# Calculated band gap and density of crystals of space group P-3m1

We calculate the band gap and density of 12 crystals of space group P-3m1 with MS2, using VASP, and collect the values in the table below.

```
crystal,band gap (eV),density (g/cm³)
Cs2PtSi2,0.48,3.869
Cs2PtGe2,0.35,4.469
SiSn,0.00,4.540
Li2SnN2,2.36,5.384
Cs2PtC2,1.23,5.525
CuAg5Sn6,0.00,8.438
Ni5CuSn6,0.00,8.795
In3Ni2,0.00,8.887
Cd3Pd2,0.00,9.422
In3Pd2,0.00,9.431
FeMo2,0.00,9.703
In3Pt2,0.00,12.351
```

The table shows a general tendency for the density to decrease as the band gap increases, although not in every case. Li2SnN2 and Cs2PtSi2 go against this tendency: Li2SnN2 has the larger band gap (2.36 eV against 0.48 eV), yet its density is higher (5.384 g/cm³ against 3.869 g/cm³). Likewise, Cs2PtC2 has a larger band gap than Cs2PtGe2 (1.23 eV versus 0.35 eV) and still has a density that is higher, with 5.525 g/cm³ against 4.469 g/cm³. The 3 crystals that contain caesium have a mean density of 4.621 g/cm³, the others a mean of 8.550 g/cm³.